## Table of band gap, maximum zone-centre phonon frequency without LO shift and density: crystals that contain strontium

Here are the band gap, maximum zone-centre phonon frequency without LO shift and density of 7 crystals that contain strontium. None of these values is taken from experiment: each comes from my own r2SCAN calculation in VASP.

\begin{tabular}{lrrr}
\hline
crystal & band gap (eV) & max. phonon at Γ, no LO shift (cm⁻¹) & density (g/cm³) \\
\hline
Sr2CaS3 (P-3m1) & 2.848 & 293 & 3.30 \\
SrAlSn (P6\_3/mmc) & 0.000 & 291 & 4.48 \\
SrH2 (Pnma) & 3.632 & 1081 & 3.34 \\
SrCd (CsCl type) & 0.000 & 102 & 5.03 \\
Sr2CaTe3 (P-3m1) & 2.071 & 199 & 4.60 \\
Sr2AuAs (Heusler) & 0.746 & 127 & 6.72 \\
SrAuBi (P6\_3/mmc) & 0.000 & 124 & 9.09 \\
\hline
\end{tabular}

Crystals with a higher density mostly have a lower maximum zone-centre phonon frequency without LO shift. The tendency does not hold for SrH2 and Sr2CaS3: although the density of SrH2 (3.34 g/cm³) is higher than that of Sr2CaS3 (3.30 g/cm³), the maximum zone-centre phonon frequency without LO shift of SrH2 (1081 cm⁻¹) is higher than that of Sr2CaS3 (293 cm⁻¹). The density is nearly the same for Sr2CaS3 and SrH2 (3.30 g/cm³ and 3.34 g/cm³), yet their maximum zone-centre phonon frequencies without LO shift differ clearly: 293 cm⁻¹ and 1081 cm⁻¹.